**Summary of change in volume per atom, substitution energy and density of states near the Fermi level for point defects in crystals that contain aluminium**

Listed below are 10 point defects in crystals that contain aluminium together with their change in volume per atom, substitution energy and density of states near the Fermi level. Each value comes from a calculation with BEEF-vdW in VASP.

```
crystal   crystal structure                      defect  change in volume (%)  substitution energy (eV)  DOS within 0.4 eV of the Fermi level (states/eV per atom)
AlNi              CsCl type  Cd-doped, cell of 32 atoms                 3.110                       2.7                                                       0.42
Al2Pt          antifluorite  Hg-doped, cell of 24 atoms                 2.255                       2.0                                                       0.39
Al                      fcc  Bi-doped, cell of 36 atoms                 3.565                       1.8                                                       0.40
Al3Pt2                P-3m1  In-doped, cell of 45 atoms                 1.269                       1.4                                                       0.21
AlCo2Si2              P-3m1  As-doped, cell of 45 atoms                 0.690                       1.1                                                       0.34
Ti3AlC                Pm-3m  Ta-doped, cell of 40 atoms                 0.314                       0.7                                                       0.73
AlRh              CsCl type  Pt-doped, cell of 32 atoms                 0.535                       0.5                                                       0.42
TiAlCu2             Heusler  Zn-doped, cell of 32 atoms                −0.157                       0.4                                                       0.48
TiTaAl2              P4/mmm  Ga-doped, cell of 32 atoms                −0.117                       0.1                                                       0.62
NbAlCo2             Heusler  Ir-doped, cell of 32 atoms                 1.299                      −0.4                                                       0.43
```

The highest substitution energy in the table belongs to Cd-doped AlNi (2.7 eV), and the lowest belongs to Ir-doped NbAlCo2 (−0.4 eV). In most cases, a larger change in volume per atom goes together with a higher substitution energy. Compare Ir-doped NbAlCo2 and Ta-doped Ti3AlC: the change in volume per atom is larger for Ir-doped NbAlCo2 (1.299 % as opposed to 0.314 %), yet the substitution energy of Ir-doped NbAlCo2 is lower, at −0.4 eV against 0.7 eV. The 3 crystals that contain titanium have a mean substitution energy of 0.4 eV. For the others, the mean is 1.3 eV.